Volume per atom, transverse speed of sound and elastic constant C12 for a set of crystals of three elements

So far, 12 crystals of three elements have been calculated with PET-OMat-S in UPET 0.3.1, and their volume per atom, transverse speed of sound and elastic constant C12 are listed in the table. Unlike the other columns, the mean atomic mass comes from the formula and not from the calculations.

```
crystal          structure  volume per atom (Å³)  transverse speed of sound (km/s)  C12 (GPa)  mean atomic mass (u)
TaCo6W              P4/mmm                  11.8                             3.194      178.0                    90
AlCuIr        half-Heusler                  15.3                             0.556      158.3                    94
Fe3Co2Pt            P4/mmm                  12.3                             2.634      139.1                    80
Ti2AlW              P4/mmm                  16.3                             3.004      122.8                    77
ZrSiC2              P6_3mc                  13.6                             3.474       98.9                    36
Al2Cu2Pt               R3m                  14.0                             2.242       97.8                    75
LaRu3Sn2            P6/mmm                  20.3                             2.428       97.4                   113
SrNbO3    cubic perovskite                  13.7                             3.583       91.2                    46
Y3TiO6               P-62m                  17.3                             2.778       87.3                    41
TiGa2Ag             P4/mmm                  16.4                             2.560       76.2                    74
CuAgSn        half-Heusler                  19.8                             1.568       65.7                    97
HfGe2Sn              P-4m2                  29.7                             1.031       40.4                   111
```

The largest volume per atom in the table belongs to HfGe2Sn, at 29.7 Å³, and the smallest to TaCo6W, at 11.8 Å³. As a rule, a larger volume per atom goes along with a lower elastic constant C12 in this table.

Against this trend, AlCuIr has a larger volume per atom than ZrSiC2 (15.3 Å³ and 13.6 Å³), but its elastic constant C12 of 158.3 GPa is higher than the 98.9 GPa of ZrSiC2. Another exception concerns Ti2AlW and SrNbO3. With 16.3 Å³ against 13.7 Å³, Ti2AlW has the larger volume per atom of the two, but its elastic constant C12 (122.8 GPa) is higher than that of SrNbO3 (91.2 GPa). The 3 crystals that contain tin have a mean volume per atom of 23.3 Å³, and the others one of 14.5 Å³.